The table below lists the Debye temperature, shear modulus and band gap of 13 crystals of space group Pm. I calculated all values with PBEsol in VASP.

| crystal | elastic Debye temperature (K) | shear modulus (GPa) | band gap (eV) |
|---|---|---|---|
| Mg4ZnCdO6 | 646.08 | 91 | 2.4 |
| K2Y2S3O | 334.49 | 27 | 2.2 |
| Mg2ZnCdS2O2 | 319.54 | 24 | 1.2 |
| Al4Ga2Sb3As2P | 318.75 | 35 | 0.3 |
| Sr3CaBr2N2 | 308.40 | 31 | 1.9 |
| Mg2ZnCdS3O | 302.85 | 21 | 1.2 |
| Al3GaSb3As | 287.72 | 31 | 0.5 |
| GaIn3SbP3 | 274.70 | 30 | 0.0 |
| GaIn3S4 | 245.39 | 22 | 1.1 |
| Al2GaInSb4 | 244.51 | 26 | 0.2 |
| La2BrCl5 | 233.27 | 18 | 3.8 |
| Na2Sb2Te3Se | 200.04 | 18 | 0.7 |
| Mg2ZnCdTeSO2 | 199.64 | 12 | 0.0 |

The highest shear modulus in the table belongs to Mg4ZnCdO6 (91 GPa), the lowest to Mg2ZnCdTeSO2 (12 GPa). On the whole, shear modulus rises with Debye temperature in this table, though not in every case. Not every pair fits. The shear modulus of Mg2ZnCdS2O2 is lower than that of Al3GaSb3As (24 GPa against 31 GPa), although the Debye temperature of Mg2ZnCdS2O2 is higher (319.54 K against 287.72 K). Mg2ZnCdS3O and Al2GaInSb4 do not follow the tendency either: Mg2ZnCdS3O has the higher Debye temperature (302.85 K against 244.51 K), yet its shear modulus is lower (21 GPa against 26 GPa).